### Data on crystals that contain potassium: volume per atom and formation energy

This table collects calculated volume per atom and formation energy for 13 crystals that contain potassium, obtained with PBE as implemented in Quantum ESPRESSO 7.5.

```
crystal	structure	volume per atom (Å³)	formation energy (eV/atom)
KLaBrCl3	R3m	32.44	-2.221
K2AuBi	Cmcm	36.90	-0.435
KLiSO4	P6_3	14.76	-1.903
RbKLa2S4	C2/m	30.31	-1.918
KGaF4	I-4m2	17.25	-2.660
KAu3S2	C2/m	28.07	-0.321
KNaNbSe2	P3m1	26.93	-0.649
KLi2AgF4	I-4	14.25	-2.357
K2Ba3Sr2Ca	R3m	60.32	0.121
KNbO3	P4mm	13.41	-2.535
KTlI2	P4/mmm	40.08	-1.139
KZr2BiO6	Pmm2	14.80	-2.602
K2LiAs	Cmcm	30.86	-0.466
```

Crystals with a higher formation energy mostly have a larger volume per atom as well. One case against the tendency: KAu3S2, with a higher formation energy than KTlI2 (−0.321 eV/atom against −1.139 eV/atom), has a volume per atom of 28.07 Å³, which is smaller than the 40.08 Å³ of KTlI2. Taking only the 3 crystals that contain oxygen, the mean volume per atom comes to 14.32 Å³. The remaining crystals give 31.74 Å³. Among these crystals, the largest volume per atom belongs to K2Ba3Sr2Ca, at 60.32 Å³, and the smallest to KNbO3, at 13.41 Å³.